## Degree of spin polarisation near the Fermi level, net spin moment per atom and volume per atom of crystals that contain oxygen

Below are 9 crystals that contain oxygen. Their degree of spin polarisation near the Fermi level, net spin moment per atom and volume per atom come from calculations with LDA in VASP 6.6.1. Unlike the other columns, the mean atomic mass is not calculated. It is taken from the formula.

```
crystal,degree of spin polarisation (%),net moment per atom (μB),mean atomic mass (u),volume per atom (Å³)
PrClO (P4/nmm),100.0,0.67,64,17.09
NbVO4 (I-4m2),88.4,0.30,35,11.63
CoPt3O6 (Cmmm),67.6,0.29,74,10.75
FeHO2 (Cmcm),96.1,0.25,22,7.36
Sr2RuPbO6 (I4/m),81.0,0.22,58,13.24
TiCrPb2O6 (P4/mmm),88.1,0.20,61,11.33
Sr2CrMoO6 (P4/mmm),38.7,0.19,42,11.43
CoNi2O3 (Immm),26.3,0.10,37,8.31
La2TiFeO6 (P4/mmm),55.6,0.08,48,11.08
```

There is a trend in the table. Crystals with a larger net spin moment per atom tend to have a higher degree of spin polarisation near the Fermi level. CoPt3O6 does not fit the trend when compared with TiCrPb2O6. It has the larger net spin moment per atom of the two (0.29 μB and 0.20 μB). However, its degree of spin polarisation near the Fermi level is lower (67.6 % and 88.1 %).